Gap between filled and empty levels, defect formation energy and maximum shift of a host atom of point defects in crystals that contain hafnium

The table below lists the gap between filled and empty levels, defect formation energy and maximum shift of a host atom of 13 point defects in crystals that contain hafnium, calculated with PBEsol in VASP 6.6.1.

| crystal | crystal structure | defect | gap between filled and empty levels (eV) | defect formation energy (eV) | max. shift of a host atom (Å) |
|---|---|---|---|---|---|
| ZrHfO4 | P-4m2 | Zr-on-Hf antisite, cell of 24 atoms | 4.148 | 0.292 | 0.022 |
| Zr3HfO8 | P-42m | Hf-on-Zr antisite (site 2 of 2), cell of 24 atoms | 4.138 | −0.289 | 0.021 |
| HfSiO4 | I4_1/amd | Si-on-Hf antisite, cell of 36 atoms | 3.373 | 7.011 | 0.405 |
| HfTiO4 | P2_1/m | Ti-on-Hf antisite, cell of 24 atoms | 3.074 | 1.189 | 0.157 |
| HfTi3O8 | C222 | Hf-on-Ti antisite (site 2 of 2), cell of 36 atoms | 2.275 | −1.184 | 0.096 |
| HfGeO4 | Cmmm | Hf-on-Ge antisite, cell of 24 atoms | 2.181 | −5.415 | 0.147 |
| HfWO5 | C2/m | O vacancy (next to 2 Hf and 1 W), cell of 27 atoms | 0.392 | 5.298 | 0.333 |
| ZrHfSe4 | – | Zr-on-Hf antisite, sheet, cell of 36 atoms | 0.311 | −0.024 | 0.021 |
| Hf2Sn2SeS7 | Cm | Hf vacancy, cell of 23 atoms | 0.167 | 5.888 | 0.955 |
| HfSiS | P4/nmm | Si interstitial, −1% biaxial strain in the (001) plane, cell of 25 atoms | 0.000 | 5.475 | 0.322 |
| Zr2HfTiO8 | Pm | H interstitial, cell of 25 atoms | 0.000 | 0.994 | 0.244 |
| SrHfCu10 | P6/mmm | Cu vacancy (site 3 of 3), cell of 35 atoms | 0.000 | 0.324 | 0.272 |
| Hf2SiGeO8 | I-4 | Hf vacancy (site 2 of 2), cell of 23 atoms | 0.000 | 17.923 | 0.280 |

For the 4 crystals that contain zirconium, the mean maximum shift of a host atom is 0.077 Å, while the other crystals average 0.330 Å. The defect formation energy mostly rises along with the maximum shift of a host atom. The Hf-on-Ge antisite in HfGeO4 does not fit this tendency. Its maximum shift of a host atom is larger than that of the Zr-on-Hf antisite in ZrHfSe4 (0.147 Å against 0.021 Å), yet its defect formation energy is lower (−5.415 eV against −0.024 eV).

The defects carry no charge, and the energies assume atoms are exchanged with the pure elements.